Calculated maximum shift of a host atom and outward shift of the neighbours of point defects in crystals that contain arsenic

Listed here are 20 point defects in crystals that contain arsenic with their maximum shift of a host atom and outward shift of the neighbours. The values were calculated with PBEsol, using the unnamed plane-wave code.

```json
[
  {"crystal": "Ta2Mo2AsP3", "crystal structure": "Cm", "defect": "As-on-P antisite (site 3 of 3), cell of 24 atoms", "max. shift of a host atom (Å)": 0.054, "mean outward shift of neighbours (Å)": 0.05},
  {"crystal": "AlGa3AsN3", "crystal structure": "P3m1", "defect": "Al-on-Ga antisite (site 1 of 6), cell of 48 atoms", "max. shift of a host atom (Å)": 0.060, "mean outward shift of neighbours (Å)": -0.06},
  {"crystal": "Al4GaSbAs4", "crystal structure": "R3m", "defect": "Ga-on-As antisite (site 3 of 4), cell of 40 atoms", "max. shift of a host atom (Å)": 0.080, "mean outward shift of neighbours (Å)": -0.01},
  {"crystal": "GaInAs2", "crystal structure": "R3m", "defect": "As-on-In antisite, cell of 28 atoms", "max. shift of a host atom (Å)": 0.101, "mean outward shift of neighbours (Å)": -0.02},
  {"crystal": "Ta5As4", "crystal structure": "I4/m", "defect": "Ta vacancy (13-fold site), cell of 26 atoms", "max. shift of a host atom (Å)": 0.135, "mean outward shift of neighbours (Å)": -0.02},
  {"crystal": "GaIn7Sb7As", "crystal structure": "Cm", "defect": "Ga-on-In antisite (site 3 of 7), cell of 32 atoms", "max. shift of a host atom (Å)": 0.173, "mean outward shift of neighbours (Å)": -0.12},
  {"crystal": "GaIn4Sb3As2", "crystal structure": "Cm", "defect": "Ga-on-Sb antisite (site 3 of 3), cell of 30 atoms", "max. shift of a host atom (Å)": 0.198, "mean outward shift of neighbours (Å)": -0.16},
  {"crystal": "NbMo3As4", "crystal structure": "Pm", "defect": "Mo vacancy (site 3 of 3), −1% biaxial strain in the (001) plane, cell of 31 atoms", "max. shift of a host atom (Å)": 0.209, "mean outward shift of neighbours (Å)": -0.05},
  {"crystal": "HfMoAs2", "crystal structure": "Imm2", "defect": "Mo-on-As antisite (next to 2 Hf and 4 Mo), cell of 36 atoms", "max. shift of a host atom (Å)": 0.211, "mean outward shift of neighbours (Å)": 0.03},
  {"crystal": "Al2AsP", "crystal structure": "Pmn2_1", "defect": "Al vacancy (next to 3 As and 1 P), cell of 31 atoms", "max. shift of a host atom (Å)": 0.215, "mean outward shift of neighbours (Å)": -0.18},
  {"crystal": "ZnCdSn2As4", "crystal structure": "I-4", "defect": "Sn-on-As antisite, cell of 40 atoms", "max. shift of a host atom (Å)": 0.247, "mean outward shift of neighbours (Å)": 0.13},
  {"crystal": "Ga4BSb2As3", "crystal structure": "R3m", "defect": "B-on-Ga antisite (site 1 of 4), cell of 40 atoms", "max. shift of a host atom (Å)": 0.265, "mean outward shift of neighbours (Å)": -0.26},
  {"crystal": "AuSnAs", "crystal structure": "C2", "defect": "Sn-on-As antisite, cell of 36 atoms", "max. shift of a host atom (Å)": 0.266, "mean outward shift of neighbours (Å)": 0.14},
  {"crystal": "Al2Ga3SbAs4", "crystal structure": "R3m", "defect": "Sb-on-Ga antisite (site 1 of 3), cell of 30 atoms", "max. shift of a host atom (Å)": 0.320, "mean outward shift of neighbours (Å)": 0.26},
  {"crystal": "As2Se3", "crystal structure": "–", "defect": "Se-on-As antisite, sheet, cell of 30 atoms", "max. shift of a host atom (Å)": 0.343, "mean outward shift of neighbours (Å)": 0.10},
  {"crystal": "In5Sb2AsP2", "crystal structure": "R3m", "defect": "P vacancy (site 2 of 2), cell of 29 atoms", "max. shift of a host atom (Å)": 0.454, "mean outward shift of neighbours (Å)": -0.24},
  {"crystal": "Al4In3As7", "crystal structure": "R3m", "defect": "As vacancy (site 5 of 7), cell of 41 atoms", "max. shift of a host atom (Å)": 0.465, "mean outward shift of neighbours (Å)": -0.37},
  {"crystal": "Ga3In4AsP6", "crystal structure": "Cm", "defect": "P vacancy (site 2 of 6), cell of 27 atoms", "max. shift of a host atom (Å)": 0.469, "mean outward shift of neighbours (Å)": -0.19},
  {"crystal": "CuPtAsS2", "crystal structure": "Cmc2_1", "defect": "S vacancy (next to 2 Cu and 2 Pt), cell of 29 atoms", "max. shift of a host atom (Å)": 0.571, "mean outward shift of neighbours (Å)": 0.25},
  {"crystal": "AlGa4As5", "crystal structure": "R3m", "defect": "As vacancy (site 4 of 5), cell of 39 atoms", "max. shift of a host atom (Å)": 0.604, "mean outward shift of neighbours (Å)": -0.23}
]
```

At one end of the range stands the Sb-on-Ga antisite in Al2Ga3SbAs4, with an outward shift of the neighbours of 0.26 Å. At the other stands the As vacancy in Al4In3As7, with −0.37 Å. Within this set, knowing the outward shift of the neighbours of a crystal says little about its maximum shift of a host atom. Crystals that contain indium, 6 in number, show a mean outward shift of the neighbours of −0.18 Å, compared with 0.01 Å for the rest.